The following table covers 6 crystals that contain yttrium. The density and mean nearest-neighbour distance given there were calculated in VASP 6.6.1 with optPBE-vdW.

| crystal | density (g/cm³) | mean nearest-neighbour distance (Å) |
|---|---|---|
| YCuO2 (R-3m) | 4.866 | 1.96 |
| Y3AgAs2Te2 (P-4m2) | 5.022 | 2.83 |
| Y2AlCu3O6 (C2/m) | 4.941 | 1.94 |
| YCO (C2/m) | 4.483 | 1.92 |
| Y3ScS4 (Pm-3m) | 4.425 | 2.74 |
| YAl2Cu3O6 (C2/m) | 4.987 | 1.92 |

Of the crystals in the table, Y3AgAs2Te2 has the highest density, at 5.022 g/cm³, and Y3ScS4 has the lowest density, at 4.425 g/cm³. Across these crystals, the density and the mean nearest-neighbour distance vary without any clear relation to each other. The 3 crystals that contain copper have a mean density of 4.931 g/cm³, the others one of 4.643 g/cm³.